Calculated values of Young's modulus and longitudinal speed of sound are reported here for 19 crystals that contain tin. They were obtained with VASP at the PBE level.

```
crystal      structure  Young's modulus (GPa)  longitudinal speed of sound (km/s)
Hg2SnF6          P-31m                     35                                 3.2
SnSe2            Fd-3m                     47                                 3.2
GeSn2Te2Se        P3m1                     49                                 3.1
Sn3As4           P-43m                     51                                 3.4
Ba6SnPbO2        Fm-3m                     62                                 3.5
GeSn              Pmma                     64                                 3.8
Si3Sn5           P-43m                     77                                 4.4
Mg3SnSe4         Pm-3m                     85                                 4.7
Cd2Sn3O8          C2/m                     94                                 4.9
Si4GeSn3         P-43m                     98                                 5.1
Si2GeSn          P-4m2                    106                                 5.4
Sn3N4            I-43d                    111                                 4.7
Si4Ge3Sn         P-43m                    119                                 5.8
Si4GeSn           P3m1                    120                                 6.1
Mg4SnPbO8        F-43m                    154                                 6.2
CaSc2SnO6          R-3                    171                                 7.1
Ba4TiSn3O12      Im-3m                    226                                 6.3
SrHf2SnO6       P4/mmm                    228                                 6.1
V4Co4Si3Sn       P-43m                    233                                 6.9
```

The Young's modulus ranges from 35 GPa for Hg2SnF6 to 233 GPa for V4Co4Si3Sn. The longitudinal speed of sound and the Young's modulus are positively correlated in this set, in that a higher longitudinal speed of sound usually goes together with a higher Young's modulus. Si4GeSn3 and Sn3N4 depart from this trend: Si4GeSn3 has the higher longitudinal speed of sound (5.1 km/s against 4.7 km/s), yet its Young's modulus is lower (98 GPa against 111 GPa).